## Calculated mean nearest-neighbour distance, bulk modulus and density of crystals of four elements

The following table contains calculated values of mean nearest-neighbour distance, bulk modulus and density for 7 crystals of four elements. The calculations were carried out in LAMMPS with rigid-ion Morse. It should be kept in mind that the mean atomic mass follows from the formula and is not a result of the calculations.

\begin{tabular}{lrrrrr}
\hline
crystal & structure & mean nearest-neighbour distance (Å) & mean atomic mass (u) & bulk modulus (GPa) & density (g/cm³) \\
\hline
Sr2Ca2Al6O13 & Fmm2 & 1.865 & 27.2 & 87.39 & 2.9 \\
Mg2TiSnO6 & R3 & 1.976 & 31.1 & 155.98 & 4.7 \\
CaMgCr4O8 & F-43m & 2.030 & 28.6 & 172.49 & 4.2 \\
MgZn3Ge2O8 & R-3m & 1.836 & 35.3 & 180.15 & 5.8 \\
Zr2SiSnO8 & P-1 & 1.930 & 38.1 & 251.62 & 5.5 \\
SiGe2SnO8 & Cmm2 & 1.864 & 35.0 & 270.11 & 6.0 \\
ZrSi2GeO8 & P-1 & 1.818 & 29.0 & 284.00 & 5.0 \\
\hline
\end{tabular}

The highest bulk modulus in the table is found for ZrSi2GeO8 (284.00 GPa), and the lowest bulk modulus for Sr2Ca2Al6O13 (87.39 GPa). In general, the density tends to be higher where the bulk modulus is higher. This is a tendency, not a strict rule.

The trend does not hold everywhere. Compared with MgZn3Ge2O8, ZrSi2GeO8 has a higher bulk modulus (284.00 GPa against 180.15 GPa), but its density is lower (5.0 g/cm³ against 5.8 g/cm³). If only the 3 crystals that contain silicon are considered, a mean bulk modulus of 268.58 GPa is obtained, compared with 149.00 GPa for the remaining crystals.